Computed Fermi velocities for crystals of the NiAs type

For 16 crystals of the NiAs type, the Fermi velocities were calculated with PBE in SIESTA and are given in the table. Before these calculations, the structures were relaxed with PBEsol. The mean atomic mass follows from the chemical formula alone.

| crystal | mean Fermi velocity (×10⁵ m/s) | mean atomic mass (u) |
|---|---|---|
| GeSn | 9.973 | 96 |
| PtBi | 8.813 | 202 |
| NiSb | 6.379 | 90 |
| HfN | 5.151 | 96 |
| NiTe | 4.830 | 93 |
| NbN | 4.745 | 53 |
| NiSe | 4.338 | 69 |
| MnSb | 3.692 | 88 |
| MoN | 3.645 | 55 |
| NiS | 3.611 | 45 |
| ScTe | 3.548 | 86 |
| MnAs | 3.369 | 65 |
| MnP | 3.179 | 43 |
| FeSb | 3.088 | 89 |
| TiS | 2.770 | 40 |
| TiO | 1.990 | 32 |

The Fermi velocity ranges from 1.990 ×10⁵ m/s for TiO to 9.973 ×10⁵ m/s for GeSn. In general, the mean atomic mass is higher where the Fermi velocity is higher. Compared with FeSb, NbN goes against the tendency. Its Fermi velocity is higher (4.745 ×10⁵ m/s against 3.088 ×10⁵ m/s), but its mean atomic mass is lower (53 u against 89 u).